A computational survey of effective electron mass, band gap and effective hole mass in crystals of four elements

The following table summarizes calculated effective electron mass, band gap and effective hole mass for 12 crystals of four elements. The calculations employed LDA as implemented in CP2K. Prior to these calculations, all structures had been relaxed using HSE06. The mean atomic mass requires no calculation and is obtained from the chemical formula.

| crystal | structure | electron mass (mₑ) | band gap (eV) | hole mass (mₑ) | mean atomic mass (u) |
|---|---|---|---|---|---|
| Al5Ga3As4P4 | Cm | 0.225 | 0.424 | 0.28 | 48 |
| MgSiSbAs | I2_12_12_1 | 0.107 | 0.731 | 0.16 | 62 |
| CdHgC2N4 | P-3m1 | 0.916 | 0.924 | 1.51 | 49 |
| Cd2SiSnP4 | I-4 | 0.093 | 1.024 | 0.24 | 62 |
| MgSiSbAs | P-4 | 0.134 | 1.052 | 0.18 | 62 |
| Zn2GaNO2 | Cmc2_1 | 0.149 | 1.075 | 0.45 | 41 |
| YBi3Se2O4 | Amm2 | 0.297 | 1.135 | 0.45 | 94 |
| SiGe4Sn3C8 | Fmm2 | 0.335 | 1.518 | 0.40 | 48 |
| Si3Ge4SnC8 | Fmm2 | 0.356 | 1.639 | 0.45 | 37 |
| MgZn3C4N8 | R-3m | 0.610 | 1.954 | 0.68 | 24 |
| Mg2CdSeS2 | Cmc2_1 | 0.187 | 1.999 | 0.53 | 51 |
| Mg3ZnC4N8 | R-3m | 0.617 | 2.417 | 0.88 | 19 |

The largest effective hole mass in the table, 1.51 mₑ, belongs to CdHgC2N4, and the smallest, 0.16 mₑ, to MgSiSbAs (I2_12_12_1). With some exceptions, the crystals with a larger effective electron mass also show a larger effective hole mass. One departure from the trend concerns SiGe4Sn3C8 and Mg2CdSeS2: the effective electron mass of SiGe4Sn3C8 is larger (0.335 mₑ versus 0.187 mₑ), yet its effective hole mass (0.40 mₑ) is smaller than that of Mg2CdSeS2 (0.53 mₑ). Another deviation is found for Al5Ga3As4P4 relative to Zn2GaNO2. Despite a larger effective electron mass (0.225 mₑ versus 0.149 mₑ), Al5Ga3As4P4 has an effective hole mass of 0.28 mₑ, which is smaller than the 0.45 mₑ obtained for Zn2GaNO2.